Results for hafnium-doped crystals: calculated distance to the site's neighbours, substitution energy and change in volume per atom

For each of 9 hafnium-doped crystals, the distance to the site's neighbours, substitution energy and change in volume per atom given in the table were obtained from MACE-MPA-0+D3(BJ) calculations carried out with MACE.

| crystal | crystal structure | defect | mean distance to neighbours (Å) | substitution energy (eV) | change in volume (%) |
|---|---|---|---|---|---|
| Ba2ZrTiO6 | Fm-3m | Hf-doped, cell of 40 atoms | 2.063 | -1.349 | 1.800 |
| BaSrZr2O6 | I-42m | Hf-doped, cell of 40 atoms | 2.092 | -0.763 | -0.396 |
| Ga4In2AsP5 | Cm | Hf-doped, cell of 24 atoms | 2.491 | -0.173 | -0.817 |
| SnS2 | R-3m | Hf-doped, cell of 36 atoms | 2.552 | -3.137 | -0.035 |
| ScAgP2S6 | P-31c | Hf-doped, cell of 40 atoms | 2.553 | 0.709 | 0.973 |
| MoSe2 | P6_3/mmc | Hf-doped, cell of 24 atoms | 2.598 | -0.870 | 1.597 |
| ZrSn2Se2S4 | P3m1 | Hf-doped, cell of 36 atoms | 2.600 | -0.108 | -0.151 |
| YPtSb | half-Heusler | Hf-doped, cell of 24 atoms | 2.675 | 0.672 | -1.095 |
| SbAs3Te3Se3 | P1 | Hf-doped, cell of 30 atoms | 2.791 | -2.689 | 2.038 |

No consistent tendency in the distance to the site's neighbours can be read from the substitution energy for this set of crystals. The distance to the site's neighbours ranges from 2.063 Å for Hf-doped Ba2ZrTiO6 to 2.791 Å for Hf-doped SbAs3Te3Se3. Averaged over the 3 crystals that contain zirconium, the distance to the site's neighbours is 2.252 Å. The remaining crystals average 2.610 Å.

Only neutral defects are considered, and the energies refer to exchange of atoms with the pure elements.